# Effective hole mass and volume per atom for a set of crystals of four elements

Here we collect calculated values of the effective hole mass and volume per atom for 8 crystals of four elements. Every value comes from PBEsol calculations run in the unnamed plane-wave code.

```
crystal	hole mass (mₑ)	volume per atom (Å³)
AlGaSbP (I-4m2)	0.1	24.28
Zn2Cd3Se2S3 (R3m)	0.3	23.72
Ga6SbAs2P3 (Pm)	0.1	22.21
Ga2Cu2TeS3 (C2)	0.3	20.16
Zr3TiCo4Sb4 (P-43m)	1.3	17.79
CsNbWO6 (Imma)	1.6	15.57
Mg2Zn3CdO6 (P3m1)	1.1	10.10
LiMn2FeO6 (R3)	2.3	9.15
```

The effective hole mass and the volume per atom tend to move in opposite directions: a larger effective hole mass mostly goes with a smaller volume per atom. Compare Zn2Cd3Se2S3 with Ga6SbAs2P3. The effective hole mass is 0.3 mₑ for Zn2Cd3Se2S3 and 0.1 mₑ for Ga6SbAs2P3, so Zn2Cd3Se2S3 has the larger effective hole mass, but its volume per atom is larger: 23.72 Å³ against 22.21 Å³. Of the crystals in the table, 3 contain oxygen. Their effective hole mass averages 1.7 mₑ, against 0.4 mₑ for the others.